The table lists the elastic constant C12 and elastic constant C13 of 14 crystals that contain selenium, calculated with PBEsol in SIESTA.

\begin{tabular}{lrr}
\hline
crystal & C12 (GPa) & C13 (GPa) \\
\hline
Ge2TeSe (P4/mmm) & 50 & -1 \\
ZnPbSeS (P3m1) & 29 & 21 \\
CaCuSe2 (P4/mmm) & 60 & 24 \\
Sr3Te2Se (P-6m2) & 30 & 25 \\
GeSe (R3m) & 26 & 26 \\
NaNbSe2 (P6\_3/mmc) & 40 & 35 \\
MgHgSe2 (P6\_3mc) & 44 & 35 \\
V2Se5 (I4/mmm) & 91 & 36 \\
MgCdSe2 (P3m1) & 44 & 38 \\
GaInSe2 (P4/mmm) & 54 & 39 \\
Mn2TeSe (P3m1) & 47 & 42 \\
InCuSeS (P3m1) & 54 & 43 \\
Ga2SiSe (I-42d) & 48 & 44 \\
Mg2SeS (P-4m2) & 32 & 46 \\
\hline
\end{tabular}

- The elastic constant C13 is highest for Mg2SeS, at 46 GPa, and lowest for Ge2TeSe, at −1 GPa.
- Knowing the elastic constant C13 of a crystal here says little about its elastic constant C12.
- The mean elastic constant C13 is 22 GPa among the 3 crystals that contain tellurium and 35 GPa among the rest.